# Computed densities of states near the Fermi level for crystals that contain tellurium

Using GPAW at the PBEsol level, I obtained the densities of states near the Fermi level of 10 crystals that contain tellurium, as listed below. The geometries come from a prior relaxation with r2SCAN+D3(BJ). I obtained the mean atomic mass from the formula of each crystal, not from the calculations.

| crystal | DOS within 0.2 eV of the Fermi level (states/eV per atom) | mean atomic mass (u) |
|---|---|---|
| TaPtTe4 (P2/m) | 0.60 | 147.74 |
| PtTeSe (P3m1) | 0.35 | 133.88 |
| ReMoTe2Se2 (P3m1) | 0.62 | 115.88 |
| ReTeS (P-6m2) | 0.84 | 115.29 |
| TaMoTe2Se2 (P3m1) | 0.53 | 115.01 |
| TaTeS (P-6m2) | 1.09 | 113.54 |
| Sn2TeSe2S (Pm) | 0.11 | 92.50 |
| TiWTe2S2 (P3m1) | 0.43 | 91.84 |
| NbTeS (P-6m2) | 1.13 | 84.19 |
| TiMoTe2S2 (P3m1) | 0.43 | 77.19 |

In this table I find no clear relation between the mean atomic mass and the density of states near the Fermi level. Among these crystals, the density of states near the Fermi level of NbTeS is highest, at 1.13 states/eV per atom, while that of Sn2TeSe2S is lowest, at 0.11 states/eV per atom.